## Mean nearest-neighbour distance, density and minimum optical phonon frequency of crystals that contain potassium

For 9 crystals that contain potassium, the mean nearest-neighbour distance, density and minimum optical phonon frequency were calculated with PET-OMat-S, using UPET. The results are given in the following table.

```
crystal             mean nearest-neighbour distance (Å)  density (g/cm³)  min. optical phonon at Γ (cm⁻¹)
KScHf2Se6 (Amm2)                                 2.6820              5.3                            -45.1
KScGa8 (C2/m)                                    2.6909              5.2                             36.0
KScAl2Au2 (Cm)                                   2.6993              6.6                             61.7
KLaTi2Se6 (P4/mmm)                               2.7031              4.9                           -146.5
K2PtBr4 (P4/mmm)                                 2.7563              3.9                             39.6
K4As3 (Cmcm)                                     3.0258              2.6                             36.9
K4AgCl5 (Immm)                                   3.0301              2.4                            -65.8
KLi2Sb (Heusler)                                 3.1242              3.1                            115.8
K3ErI6 (Fm-3m)                                   3.3289              3.4                            -48.7
```

On the whole, the density decreased as the mean nearest-neighbour distance increased, so that crystals with a larger mean nearest-neighbour distance mostly had a lower density. A comparison of K3ErI6 and K4As3 gave a contrary result: K3ErI6 had a larger mean nearest-neighbour distance (3.3289 Å, against 3.0258 Å for K4As3), but its density was higher (3.4 g/cm³, against 2.6 g/cm³).

As was conventional, the table reported imaginary phonon frequencies as negative values. A structure with such a frequency was not stable in the form in which it was computed. Calculations of this kind did not establish whether all of these crystals could be made, and some of them existed only on paper.